This table gives minimum direct gaps for 12 crystals that contain germanium. The values are not measured. They were calculated with HSE06@PBE, using GPAW. The structures used here are not relaxed with the same method. They were relaxed earlier with PBE. The mean atomic mass in the table is not a result of the calculations. It follows directly from the chemical formula.

```
crystal,structure,minimum direct gap (eV),mean atomic mass (u)
RuGe,P2_13,0.50,86.8
Si2Ge3Sn,Imm2,0.89,65.5
Si3Ge5,P3m1,0.95,55.9
NaLiGe2,C2/c,0.99,43.8
Mg4SiGe,R-3m,1.37,33.0
SiGe2Sn3N8,Pm,2.03,45.8
ZnGeO2,Cmc2_1,2.96,42.5
ZrGe2SnO6,P4/mmm,3.01,45.1
HfGeO3,cubic perovskite,3.04,59.8
MgCdSiGeO6,R3,4.50,33.3
Si5GeN8,Pm,5.63,23.2
Si3GeO8,P3,6.35,23.7
```

The largest minimum direct gap in the table belongs to Si3GeO8 (6.35 eV), and the smallest to RuGe (0.50 eV). When the crystals are compared by minimum direct gap, those with a larger minimum direct gap mostly have a lower mean atomic mass. The tendency does not hold for HfGeO3 and NaLiGe2. For HfGeO3, the minimum direct gap is 3.04 eV and the mean atomic mass is 59.8 u. For NaLiGe2, they are 0.99 eV and 43.8 u. So HfGeO3 has the larger minimum direct gap but the higher mean atomic mass. Split the table in two groups. The 5 crystals that contain oxygen have a mean minimum direct gap of 3.97 eV, and all others have a mean of 1.77 eV.